The following 11 crystals that contain indium were calculated with PET-OMat-S. The program was UPET. The table shows their density and elastic constant C33.

| crystal | structure | density (g/cm³) | C33 (GPa) |
|---|---|---|---|
| Y2ScInN4 | R-3m | 6.06 | 311.67 |
| AlIn2SbN2 | P3m1 | 5.96 | 99.72 |
| GaInTe3 | P6_3/mmc | 5.67 | 52.74 |
| Ga3In3Sb2As4 | P3m1 | 5.25 | 94.36 |
| Ga2InSbAs2 | P3m1 | 5.22 | 98.94 |
| Sc2Ga3InN6 | R3 | 5.12 | 245.01 |
| In3P2N | P3m1 | 5.10 | 139.50 |
| Li4ZnIn2Co | R3m | 4.97 | 100.81 |
| BaSrIn4P4 | P-3m1 | 4.83 | 93.89 |
| CuInS2 | I-42d | 4.63 | 84.13 |
| AlIn5P6 | P3m1 | 4.28 | 123.47 |

In this table, the elastic constant C33 and the density show no clear relation. Consider the 3 crystals that contain phosphorus. Their mean density is 4.74 g/cm³. The remaining crystals average 5.36 g/cm³. The density reaches its maximum for Y2ScInN4 and its minimum for AlIn5P6. The two values are 6.06 g/cm³ and 4.28 g/cm³.